This table collects calculated values of volume per atom, density and formation energy for 19 crystals that contain molybdenum. The calculations used PET-MAD-S 1.6 as implemented in UPET. No calculation enters the mean atomic mass. It is derived from the formula of each crystal.

<table>
<tr><th>crystal</th><th>structure</th><th>volume per atom (Å³)</th><th>mean atomic mass (u)</th><th>density (g/cm³)</th><th>formation energy (eV/atom)</th></tr>
<tr><td>W7Mo</td><td>Pm-3</td><td>16.145</td><td>173</td><td>17.778</td><td>0.13</td></tr>
<tr><td>W4MoN5</td><td>P-6m2</td><td>10.120</td><td>90</td><td>14.789</td><td>-0.24</td></tr>
<tr><td>Ta3Mo5</td><td>Pmmm</td><td>16.491</td><td>128</td><td>12.871</td><td>-0.11</td></tr>
<tr><td>WMo3</td><td>P2/m</td><td>15.872</td><td>118</td><td>12.337</td><td>0.00</td></tr>
<tr><td>Ru11Mo</td><td>R32</td><td>13.688</td><td>101</td><td>12.210</td><td>-0.02</td></tr>
<tr><td>RuMo</td><td>WC type</td><td>14.613</td><td>99</td><td>11.194</td><td>0.08</td></tr>
<tr><td>HfNbMo2</td><td>P2/m</td><td>17.476</td><td>116</td><td>11.006</td><td>0.00</td></tr>
<tr><td>AlPtMo6</td><td>Pm-3</td><td>15.309</td><td>100</td><td>10.816</td><td>-0.24</td></tr>
<tr><td>AgMo</td><td>Cmmm</td><td>16.532</td><td>102</td><td>10.236</td><td>0.56</td></tr>
<tr><td>TaMo3C4</td><td>Pm-3m</td><td>10.582</td><td>65</td><td>10.138</td><td>-0.10</td></tr>
<tr><td>NbMo5</td><td>P4/mmm</td><td>16.114</td><td>95</td><td>9.835</td><td>-0.04</td></tr>
<tr><td>WMoSi2Ge2</td><td>Cmmm</td><td>14.170</td><td>80</td><td>9.399</td><td>-0.15</td></tr>
<tr><td>MoN</td><td>P6_3/mmc</td><td>10.006</td><td>55</td><td>9.124</td><td>-0.51</td></tr>
<tr><td>MoN</td><td>rock salt</td><td>10.148</td><td>55</td><td>8.996</td><td>-0.11</td></tr>
<tr><td>WMoSi4</td><td>Cmmm</td><td>13.295</td><td>65</td><td>8.163</td><td>-0.39</td></tr>
<tr><td>Ti3Mo5</td><td>C2/m</td><td>15.857</td><td>78</td><td>8.159</td><td>-0.12</td></tr>
<tr><td>NbMoC2</td><td>P4/mmm</td><td>10.860</td><td>53</td><td>8.138</td><td>-0.28</td></tr>
<tr><td>Ti2MoCN2</td><td>Imm2</td><td>9.876</td><td>39</td><td>6.493</td><td>-1.24</td></tr>
<tr><td>HfTiMo2S8</td><td>C2/m</td><td>19.451</td><td>56</td><td>4.800</td><td>-1.13</td></tr>
</table>

Where the volume per atom is larger, the mean atomic mass is usually higher too. HfTiMo2S8 and Ru11Mo form an exception. The volume per atom of HfTiMo2S8 (19.451 Å³) is larger than that of Ru11Mo (13.688 Å³). Even so, the mean atomic mass of HfTiMo2S8 (56 u) is lower than that of Ru11Mo (101 u).

These calculations say nothing about whether every crystal listed can be made. A few exist only on paper.